**Table of distance to the site's neighbours and maximum gap near the Fermi level for point defects in crystals that contain sulfur**

This table gives distance to the site's neighbours and maximum gap near the Fermi level for 20 point defects in crystals that contain sulfur. None of these values are measured. They come from LDA calculations carried out in SIESTA 5.4.2.

```
crystal     crystal structure                                                                defect  mean distance to neighbours (Å)  max. gap near the Fermi level (eV)
Ag3SbS3                   R3c                                             N-doped, cell of 28 atoms                            2.106                               0.248
PtSnS4                   P2/m                    6.25% As, −2.25% biaxial strain in the (001) plane                            2.632                               0.276
MgPbSeS                   R3m                                                                25% Cl                            2.915                               0.291
CuInS2                  I-42d                                            Pb-doped, cell of 32 atoms                            2.774                               0.291
ZrSn2S6                     –                                                        5.56% P, sheet                            2.652                               0.302
TiSn3S8                  R-3m                                            Br-doped, cell of 24 atoms                            2.829                               0.318
W2TeSe2S                 P3m1                                            As-doped, cell of 24 atoms                            2.561                               0.428
Pb5Se2S3                 R-3m                                                                20% Ag                            2.698                               0.435
W2SeS3                   P3m1                                                              12.5% Ta                            2.475                               0.442
ZrHf3S8                  C2/m                                                              6.25% Br                            2.725                               0.479
W4Se5S3                    Pm                                                              12.5% Ta                            2.487                               0.516
In2S3                    R-3c                                                              12.5% Cd                            2.646                               0.517
Zn3TeSeS                 P3m1                                            Sb-doped, cell of 24 atoms                            2.531                               0.518
WS2                  P6_3/mmc                                                              6.25% As                            2.521                               0.559
Zn3HgSe2S2               Amm2                                                              12.5% Sb                            2.581                               0.579
Cd2SeS                   P3m1  Hg-doped, −2.4% biaxial strain in the (0001) plane, cell of 36 atoms                            2.578                               0.687
Sn3SeS5                     –                                                          20% I, sheet                            3.058                               1.097
CdZnS2                 Cmc2_1                     12.5% Sb, −2% biaxial strain in the (10-10) plane                            2.686                               1.339
MgZn2CdS4                Amm2                                            Bi-doped, cell of 32 atoms                            2.774                               1.436
ZnS               zinc blende                                            Br-doped, cell of 32 atoms                            2.603                               2.186
```

We see no clear trend connecting the maximum gap near the Fermi level to the distance to the site's neighbours here. The mean maximum gap near the Fermi level is 1.212 eV for the 5 crystals that contain zinc and 0.459 eV for all others. Although the distance to the site's neighbours of Zn3HgSe2S2 with 12.5% Sb (2.581 Å) is close to that of Br-doped ZnS (2.603 Å), their maximum gaps near the Fermi level differ clearly, at 0.579 eV and 2.186 eV.